Scope: 12 crystals that contain nickel. Quantities: volume per atom and density. All were calculated with MACE-MPA-0 in MACE 0.3.16.

```
crystal	volume per atom (Å³)	density (g/cm³)
Zr2Co3Ni (R-3m)	13.9	8.342
Ti3NiPt2Ge3 (I-4m2)	17.2	8.711
FeNiSi2O6 (R-3)	11.1	3.990
NiCu5 (P-6m2)	11.8	8.828
Ni8SiGe3 (Imm2)	11.7	8.492
CoNi2Pd4Pt (R3m)	14.0	11.833
InNiO3 (P6_3/mmc)	11.8	6.244
YNi (Pnma)	20.3	6.042
MnFe2Co2Ni7 (Pmmm)	11.3	8.538
Sc3NiSi3 (C2/m)	16.7	3.939
Ni3Au2Sn2 (C2/m)	17.4	10.981
Ni3Pd2 (Immm)	12.9	10.042
```

CoNi2Pd4Pt has the highest density in the table, at 11.833 g/cm³. Sc3NiSi3 has the lowest, at 3.939 g/cm³. Knowing the volume per atom of a crystal in this table does not help predict its density. Rule used: density = mean atomic mass / volume per atom. For u and Å³, the factor 1.6605 converts the result to g/cm³. Grouped by whether they contain silicon: mean density is 5.474 g/cm³ for the 3 that do and 8.840 g/cm³ for those that do not. With 11.1 Å³ and 11.3 Å³, FeNiSi2O6 and MnFe2Co2Ni7 match in volume per atom. In density they differ, at 3.990 g/cm³ and 8.538 g/cm³.